Calculations with r2SCAN in the unnamed code provide the change in volume per atom, gap between filled and empty levels and distance to the site's neighbours of the 8 point defects in crystals that contain germanium shown in the table below.

| crystal | crystal structure | defect | change in volume (%) | gap between filled and empty levels (eV) | mean distance to neighbours (Å) |
|---|---|---|---|---|---|
| Ge3Sn | Pmn2_1 | Al-doped, cell of 32 atoms | -1.54 | 0.00 | 2.4755 |
| ZnGeSb2 | I-42d | Sn-doped, cell of 32 atoms | -0.09 | 0.00 | 2.6319 |
| Si7Ge2C | Cm | Al-doped, cell of 40 atoms | 0.28 | 0.00 | 2.3993 |
| Ge3N4 | P6_3/m | 16.7% Ag | 0.78 | 0.00 | 2.0688 |
| SiGeO4 | C2 | 12.5% Al | 1.64 | 0.11 | 1.7316 |
| CdGeP2 | I-42d | Cl-doped, cell of 32 atoms | 1.83 | 0.81 | 2.7684 |
| CaTiGeO5 | C2/c | S-doped, cell of 32 atoms | 3.81 | 2.96 | 2.1021 |
| Si3Ge2SnN8 | Pm | Hf-doped, cell of 28 atoms | 5.00 | 2.76 | 2.0085 |

A larger change in volume per atom is, for the most part, accompanied by a larger gap between filled and empty levels. One departure concerns Hf-doped Si3Ge2SnN8 and S-doped CaTiGeO5. With a change in volume per atom of 5.00 %, Hf-doped Si3Ge2SnN8 exceeds S-doped CaTiGeO5 (3.81 %), while its gap between filled and empty levels, at 2.76 eV, is smaller than that of S-doped CaTiGeO5, at 2.96 eV.